Using VASP at the PBEsol level, we obtain the formation energy, net spin moment per atom and volume per atom of 9 crystals of two elements, listed in the table.

```
crystal           formation energy (eV/atom)  net moment per atom (μB)  volume per atom (Å³)
LaSm (CsCl type)                       0.092                      3.45                33.785
Fe2Pd (I4/mmm)                         0.049                      1.91                12.630
MnSb (P6_3/mmc)                        0.371                      1.87                24.715
Fe2As (P4/nmm)                        -0.130                      1.05                12.279
Ti3Fe5 (Im-3m)                        -0.325                      0.54                11.908
Zr3V (Fm-3m)                           0.184                      0.46                19.877
Mn2C (I4/mcm)                          0.022                      0.19                 8.287
TiAg3 (I4/mmm)                         0.064                      0.12                16.440
Fe2Pd (C2/m)                           0.107                      0.00                12.231
```

The formation energy and the volume per atom tend to move together: where the formation energy is higher, the volume per atom is usually larger too. Zr3V departs from this tendency. Its formation energy is higher than that of LaSm (0.184 eV/atom against 0.092 eV/atom), but its volume per atom is smaller (19.877 Å³ against 33.785 Å³).

Another exception concerns Fe2Pd (C2/m) and Fe2Pd (I4/mmm). The formation energy of Fe2Pd (C2/m) reaches 0.107 eV/atom, while that of Fe2Pd (I4/mmm) is 0.049 eV/atom, but the volume per atom of Fe2Pd (C2/m) is smaller at 12.231 Å³ compared with 12.630 Å³ for Fe2Pd (I4/mmm). The volume per atom is largest for LaSm, at 33.785 Å³, and smallest for Mn2C, at 8.287 Å³. Averaging over the 4 crystals that contain iron, we obtain a volume per atom of 12.262 Å³. The remaining crystals average 20.621 Å³.